Listed below are 6 films with (11-20) faces with their mean nearest-neighbour distance and surface energy. All values were calculated with SevenNet-l3i5, using SevenNet.

| crystal | crystal structure | film | mean nearest-neighbour distance (Å) | surface energy (J/m²) |
|---|---|---|---|---|
| CoIr(11-20) | R-3m | 6.7 Å | 2.482 | 3.44 |
| GeSnTeSe(11-20) | R3m | 8.4 Å | 2.714 | 0.21 |
| AlGa2Sb2As(11-20) | P3m1 | 4.2 Å | 2.543 | 0.40 |
| Cs2O(11-20) | R-3m | 4.1 Å | 2.644 | 0.17 |
| CoNiSi4(11-20) | R-3m | 5.7 Å | 2.309 | 1.49 |
| Ir(11-20) | hcp | 5.5 Å | 2.594 | 2.54 |

On the whole, the surface energy is lower where the mean nearest-neighbour distance is larger. Not every pair follows the tendency. CoIr(11-20) has a larger mean nearest-neighbour distance than CoNiSi4(11-20) (2.482 Å and 2.309 Å), but its surface energy is higher (3.44 J/m² and 1.49 J/m²). The smallest mean nearest-neighbour distance is that of CoNiSi4(11-20), 2.309 Å. The largest is that of GeSnTeSe(11-20), 2.714 Å.